## Comparison of density and mean nearest-neighbour distance across crystals that contain germanium

All 10 crystals that contain germanium in the table were calculated in CP2K with PBE, and the density and mean nearest-neighbour distance given are the resulting values.

```
crystal              density (g/cm³)  mean nearest-neighbour distance (Å)
GeSnO4 (C2)                    3.450                                 1.84
MgZnGeO4 (C2/m)                4.569                                 1.88
HfTi2GeO8 (P422)               6.456                                 1.94
Si2GePb3C6 (P31m)              7.586                                 2.01
TaSi2Ge2C (Imm2)               6.036                                 2.19
CoPdSiGe (Pmn2_1)              7.749                                 2.37
TiPdGe2 (Pmn2_1)               7.498                                 2.61
Lu2Ru2SiGe (Pmn2_1)           10.156                                 2.62
Ge3PbSe2S2 (Imm2)              5.559                                 2.63
Ca3GeS (Pm-3m)                 2.506                                 2.87
```

The mean nearest-neighbour distance is largest for Ca3GeS and smallest for GeSnO4, at 2.87 Å and 1.84 Å respectively. Knowing the density of a crystal in this table tells one little about its mean nearest-neighbour distance.